Below are 11 films with (11-20) faces. For each one, the table shows the surface energy and mean nearest-neighbour distance that come out of our PBEsol calculations in VASP.

| crystal | crystal structure | film | surface energy (J/m²) | mean nearest-neighbour distance (Å) |
|---|---|---|---|---|
| ScTlSe2(11-20) | R-3m | 5.9 Å | 0.670 | 2.7347 |
| Al2TeC(11-20) | R3m | 5.4 Å | 0.811 | 2.0935 |
| CdZnS2(11-20) | R3m | 3.9 Å | 0.348 | 2.2973 |
| NaLuS2(11-20) | R-3m | 7.7 Å | 0.880 | 2.6060 |
| MgHg2Te2S(11-20) | P3m1 | 6.7 Å | 0.238 | 2.5962 |
| ZrWN2(11-20) | P-6m2 | 5.5 Å | 0.976 | 2.0993 |
| TiTaC(11-20) | P3m1 | 7.6 Å | 3.244 | 2.0687 |
| CoIrSi4(11-20) | R-3m | 5.8 Å | 1.701 | 2.2925 |
| AlGaIn2O6(11-20) | R-3 | 10.5 Å | 1.032 | 1.9308 |
| MgZnO2(11-20) | R3m | 8.1 Å | 1.240 | 1.9182 |
| V2CO(11-20) | R-3m | 5.9 Å | 2.554 | 1.9562 |

The table shows a clear tendency. Crystals whose surface energy is higher mostly have a mean nearest-neighbour distance that is smaller. One exception shows up with TiTaC(11-20) and MgZnO2(11-20): TiTaC(11-20) has the higher surface energy (3.244 J/m² against 1.240 J/m²), and still its mean nearest-neighbour distance is larger, 2.0687 Å against 1.9182 Å. Of all these crystals, MgHg2Te2S(11-20) shows the lowest surface energy at 0.238 J/m², while TiTaC(11-20) reaches 3.244 J/m², the highest surface energy here. The 3 crystals that contain carbon have a mean surface energy of 2.203 J/m², and the others have one of 0.886 J/m².